# Results for films that contain titanium: ionisation energy and electron affinity

The table below lists the ionisation energy and electron affinity of 8 films that contain titanium, all calculated with r2SCAN in VASP. Keep in mind that a different method, PBE, was used to relax the crystal structures before these calculations were done.

```
crystal            crystal structure    film  ionisation energy (eV)  electron affinity (eV)
TiSi(100)                       Pnma   6.5 Å                    2.95                     2.9
TiPtSiGe(100)                 Pmn2_1   3.6 Å                    4.15                     4.1
MgTiN2(001)                     Pnma   7.1 Å                    4.53                     2.6
TiTl2As2S6(10-10)                P-3  11.4 Å                    5.14                     3.9
TiVO4(010)                      Cmmm   6.6 Å                    5.75                     5.4
TiS2(001)                      Fd-3m  12.0 Å                    5.98                     5.9
TiO2(101)                     rutile  12.5 Å                    6.93                     4.6
TiSiO4(010)                     Cmmm   9.5 Å                    7.71                     6.8
```

The ionisation energy is highest for TiSiO4(010) (7.71 eV) and lowest for TiSi(100) (2.95 eV). Crystals with a higher ionisation energy tend to have a larger electron affinity as well, although the trend is not strict. Not every pair follows this pattern. Compare MgTiN2(001) and TiSi(100): MgTiN2(001) has the higher ionisation energy, 4.53 eV to 2.95 eV, and still its electron affinity, 2.6 eV, is smaller than the 2.9 eV of TiSi(100). Averaged over the 3 crystals that contain oxygen, the ionisation energy is 6.80 eV. For the remaining crystals the average is 4.55 eV.